The numbers below are calculated, not measured. They give distance to the site's neighbours, density of states near the Fermi level and change in volume per atom for 7 magnesium-doped crystals, from r2SCAN runs in the unnamed plane-wave code.

<table>
<tr><th>crystal</th><th>crystal structure</th><th>defect</th><th>mean distance to neighbours (Å)</th><th>DOS within 0.4 eV of the Fermi level (states/eV per atom)</th><th>change in volume (%)</th></tr>
<tr><td>In</td><td>hcp</td><td>Mg-doped, cell of 36 atoms</td><td>3.3049</td><td>0.5</td><td>−0.617</td></tr>
<tr><td>ZnPb</td><td>CsCl type</td><td>Mg-doped, cell of 32 atoms</td><td>3.2439</td><td>0.4</td><td>0.637</td></tr>
<tr><td>AgPtBi2</td><td>P-3m1</td><td>Mg-doped, cell of 36 atoms</td><td>2.8593</td><td>0.3</td><td>−1.014</td></tr>
<tr><td>CaNbPd6</td><td>P4/mmm</td><td>Mg-doped, cell of 32 atoms</td><td>2.8384</td><td>0.4</td><td>−1.346</td></tr>
<tr><td>Fe</td><td>bcc</td><td>Mg-doped, cell of 32 atoms</td><td>2.5509</td><td>0.7</td><td>1.142</td></tr>
<tr><td>TiNbB2</td><td>Amm2</td><td>Mg-doped, cell of 28 atoms</td><td>2.4712</td><td>0.4</td><td>0.604</td></tr>
<tr><td>Ni3S4</td><td>Fd-3m</td><td>Mg-doped, cell of 28 atoms</td><td>2.3622</td><td>0.6</td><td>3.842</td></tr>
</table>

Of all these crystals, Mg-doped Fe has the highest density of states near the Fermi level and Mg-doped AgPtBi2 the lowest. The values are 0.7 states/eV per atom and 0.3 states/eV per atom. Crystals with a larger change in volume per atom mostly have a higher density of states near the Fermi level as well. It's a tendency, not a rule. Mg-doped ZnPb and Mg-doped In go against this. Mg-doped ZnPb has the larger change in volume per atom of the two (0.637 % against −0.617 %), but its density of states near the Fermi level is lower: 0.4 states/eV per atom against 0.5 states/eV per atom.